# Crystals that contain oxygen and their calculated band gaps

This entry collects the band gaps of 13 crystals that contain oxygen. The values are results of PW91 calculations performed with PySCF 2.15.1. All structures used here were first relaxed with PBEsol. It should be understood that the mean atomic mass follows from the formula and is not a calculated result.

```
crystal                    mean atomic mass (u)  band gap (eV)
KLaRu2O6 (P4/mmm)                          47.6          0.000
MnInO3 (P6_3/mmc)                          43.6          0.000
Ba2TiSnO6 (P4/mmm)                         53.7          1.835
SrTi2PbO6 (P4mm)                           48.7          1.870
SrTi2PbO6 (Fm-3m)                          48.7          1.873
SnSiO4 (Cmmm)                              35.1          1.998
TiSnPb2O6 (Pmm2)                           67.7          2.008
BaTiO3 (Amm2)                              46.6          2.104
PbZrO3 (P4mm)                              69.3          2.173
AlInO3 (P6_3/mmc)                          38.0          2.356
ZrTiPb2O6 (R3m)                            64.9          2.480
BaSrTiSnO6 (Pmm2)                          48.8          2.662
SrZrO3 (cubic perovskite)                  45.4          3.329
```

The mean atomic mass of SnSiO4 is 35.1 u, that of TiSnPb2O6 is 67.7 u, even though the two crystals hardly differ in band gap (1.998 eV and 2.008 eV). For the crystals listed, knowledge of the band gap gives little indication of the mean atomic mass. The mean band gap is 2.661 eV for the 3 crystals that contain zirconium, as against 1.671 eV for the rest of the table.